**Arsenic-doped crystals that contain phosphorus and their substitution energy and gap between filled and empty levels**

The table below lists substitution energy and gap between filled and empty levels for 8 arsenic-doped crystals that contain phosphorus. All values were calculated with PBE in Quantum ESPRESSO.

```
crystal,crystal structure,defect,substitution energy (eV),gap between filled and empty levels (eV)
Al2SbP,Ima2,"As-doped, cell of 32 atoms",0.150,0.3
AlGaIn4P6,Pm,"As-doped, cell of 24 atoms",0.052,0.7
AlIn5P6,Pm,"As-doped, cell of 24 atoms",0.079,0.6
Ba3Zn3P2TeO14,P321,"As-doped, cell of 46 atoms",3.948,2.8
Li3PO4,Pmn2_1,"As-doped, cell of 32 atoms",3.913,4.9
GaP,zinc blende,"As-doped, cell of 32 atoms",0.206,1.5
Mg3P2,Ia-3,"As-doped, cell of 40 atoms",0.183,1.6
Ga2InP3,Cm,"As-doped, −3.6% biaxial strain in the (11-20) plane, cell of 24 atoms",0.204,0.7
```

- As-doped Li3PO4 has the largest gap between filled and empty levels in the table, at 4.9 eV. As-doped Al2SbP has the smallest, at 0.3 eV.
- Crystals with a larger gap between filled and empty levels mostly have a higher substitution energy as well. It is a tendency, not a strict rule.
- Against this, As-doped AlGaIn4P6 has a larger gap between filled and empty levels than As-doped Al2SbP (0.7 eV against 0.3 eV). Its substitution energy, 0.052 eV, is lower than that of As-doped Al2SbP, 0.150 eV.
- For the 3 crystals that contain aluminium, I get a mean gap between filled and empty levels of 0.5 eV. The remaining ones give 2.3 eV.

These are neutral defects. The energies are given for atoms exchanged with the pure elements.